## Results for crystals that contain tellurium: minimum direct gaps

Here we summarize revPBE calculations in Quantum ESPRESSO of the minimum direct gaps for 11 crystals that contain tellurium. The structures used here come from an earlier relaxation with PBE. Note that the mean atomic mass comes from the formula alone, not from the calculations.

| crystal | minimum direct gap (eV) | mean atomic mass (u) |
|---|---|---|
| Cd4TeSe3 (P3m1) | 0.175 | 101.77 |
| SnPbTeS (R3m) | 0.304 | 121.39 |
| Zn2TeSe (P3m1) | 0.550 | 84.33 |
| Cd4Te3Se (P-43m) | 0.586 | 113.93 |
| CdTe (zinc blende) | 0.678 | 120.00 |
| CdHg2Te3 (C2) | 0.902 | 149.40 |
| Ca4TeCI2 (C2/m) | 1.046 | 69.22 |
| MgZn2Te3 (P3m1) | 1.300 | 89.64 |
| Y2TeS2 (I4_1md) | 1.919 | 73.91 |
| Mg4Te3Se (P3m1) | 2.096 | 69.87 |
| Ga2TeS2 (I4_1md) | 2.137 | 66.23 |

The minimum direct gap is largest for Ga2TeS2, with 2.137 eV, and smallest for Cd4TeSe3, with 0.175 eV. As a rule, the mean atomic mass is lower where the minimum direct gap is larger, with some exceptions.

One exception is CdHg2Te3, with a minimum direct gap of 0.902 eV and a mean atomic mass of 149.40 u, compared with Cd4TeSe3, with a minimum direct gap of 0.175 eV and a mean atomic mass of 101.77 u. Its minimum direct gap is larger, but its mean atomic mass is higher. Taking only the 4 crystals that contain cadmium, the mean minimum direct gap is 0.585 eV. The remaining crystals average 1.336 eV.